## Results for crystals of space group Pmmm that contain arsenic: formation energy and lattice parameter a

The table below lists the formation energy and lattice parameter a of 13 crystals of space group Pmmm that contain arsenic, calculated with PBEsol in VASP. The column with the mean atomic mass was not calculated in the simulations but taken from the formula of each crystal.

| crystal | mean atomic mass (u) | formation energy (eV/atom) | a (Å) |
|---|---|---|---|
| AlIn3As4 | 83.89 | 0.0527 | 3.80 |
| Li5MoAsPN | 27.84 | −0.5068 | 3.95 |
| GaCdPd10As2 | 99.73 | −0.4478 | 3.95 |
| In2Pt10AsP | 163.31 | −0.4045 | 3.98 |
| Tl2Pt10AsP | 176.10 | −0.2027 | 3.99 |
| LiLaVAs2 | 69.33 | −0.6967 | 4.04 |
| LiLaCdAs2 | 81.62 | −0.7691 | 4.06 |
| CsKCa2As2 | 67.00 | −0.6168 | 4.07 |
| SrCaAsCl | 59.52 | −1.6210 | 4.35 |
| Sc2ZrAs2S2 | 56.44 | −1.3695 | 5.17 |
| Sc2ZrAs2SeS | 63.14 | −1.3157 | 5.26 |
| Sc2ZrAs2Se2 | 69.85 | −1.2755 | 5.34 |
| Ca6As2Br3Cl3 | 52.60 | −1.9614 | 5.72 |

With 5.72 Å, the lattice parameter a of Ca6As2Br3Cl3 is the largest in this table. The lattice parameter a of AlIn3As4, 3.80 Å, is the smallest. If you compare the formation energy and the lattice parameter a column, you will see that a higher formation energy mostly goes with a smaller lattice parameter a. Sc2ZrAs2Se2 and SrCaAsCl go against this tendency. The formation energy is −1.2755 eV/atom for Sc2ZrAs2Se2 and −1.6210 eV/atom for SrCaAsCl, so it is higher for Sc2ZrAs2Se2, but the lattice parameter a of Sc2ZrAs2Se2 is larger: 5.34 Å compared with 4.35 Å. Likewise, Tl2Pt10AsP has a higher formation energy than Li5MoAsPN (−0.2027 eV/atom and −0.5068 eV/atom), although the lattice parameter a of Tl2Pt10AsP, 3.99 Å, is larger than the 3.95 Å found for Li5MoAsPN. If you split the table into the 3 crystals that contain zirconium and the rest, the mean lattice parameter a is 5.26 Å for the first group and 4.19 Å for the second.